The volume per atom, formation energy and degree of spin polarisation near the Fermi level of 12 crystals that contain nickel follow. They were calculated with VASP 6.6.1, using PBE.

```
crystal      structure  volume per atom (Å³)  formation energy (eV/atom)  degree of spin polarisation (%)
CoNiMo4           R-3m                15.568                       0.622                              0.5
Mn2Al4NiHg        Pmmm                14.353                      -0.153                              6.5
MnGaNiPt         F-43m                13.775                      -0.391                             30.3
Ni3Pd2            R-3m                12.898                       0.067                             76.9
Al4CoNi2Pt      I4/mmm                12.792                      -0.690                             21.1
Al4CoNi2Ru        R-3m                12.412                      -0.636                             10.5
Co2NiRh           R-3m                11.967                       0.073                             60.6
Ni4Pd             Immm                11.877                       0.030                             80.0
Fe3Ni       Cu3Au type                11.595                       0.050                             59.4
FeNi4             C2/m                11.047                      -0.032                             73.7
Sc2FeNiO6           R3                10.744                      -2.228                             94.0
Mn3Ni       Cu3Au type                10.688                       0.030                             14.8
```

The formation energy ranges from -2.228 eV/atom for Sc2FeNiO6 to 0.622 eV/atom for CoNiMo4. Sorting by formation energy gives no clear order in the volume per atom.

Volumes from PBE tend to be slightly too large. So the densities are slightly too low.